Here we have 11 crystals of space group C2, and for each one the table lists the mean nearest-neighbour distance and density of states near the Fermi level, all calculated with PBEsol in Quantum ESPRESSO 7.5.

| crystal | mean nearest-neighbour distance (Å) | DOS within 0.2 eV of the Fermi level (states/eV per atom) |
|---|---|---|
| Ti2Si3Ge | 2.5450 | 0.366 |
| ZrTiSi2Ge2 | 2.6275 | 0.349 |
| ZrHfSi2Ge2 | 2.6702 | 0.312 |
| TiTaSi2Ge2 | 2.5715 | 0.292 |
| W3Mo5 | 2.7096 | 0.568 |
| InHgH2O2 | 1.4596 | 0.168 |
| InCuH2O2 | 1.3724 | 0.039 |
| TiNbSi2Ge2 | 2.5751 | 0.281 |
| TaAl2W3Mo2 | 2.5559 | 0.300 |
| RhRu | 2.6340 | 0.929 |
| Hf2Si3Ge | 2.6391 | 0.306 |

Broadly, crystals with a higher density of states near the Fermi level also have a larger mean nearest-neighbour distance, though not every pair follows this. Not every pair fits. With 0.366 states/eV per atom, Ti2Si3Ge has a higher density of states near the Fermi level than TiNbSi2Ge2 (0.281 states/eV per atom), and still its mean nearest-neighbour distance of 2.5450 Å is smaller than that of TiNbSi2Ge2, 2.5751 Å.

Look also at ZrTiSi2Ge2 and Hf2Si3Ge. With 0.349 states/eV per atom against 0.306 states/eV per atom, ZrTiSi2Ge2 has the higher density of states near the Fermi level, but its mean nearest-neighbour distance of 2.6275 Å is smaller than the 2.6391 Å of Hf2Si3Ge, so this pair breaks the tendency as well. Nothing in the table has a density of states near the Fermi level above that of RhRu, 0.929 states/eV per atom, or below that of InCuH2O2, 0.039 states/eV per atom.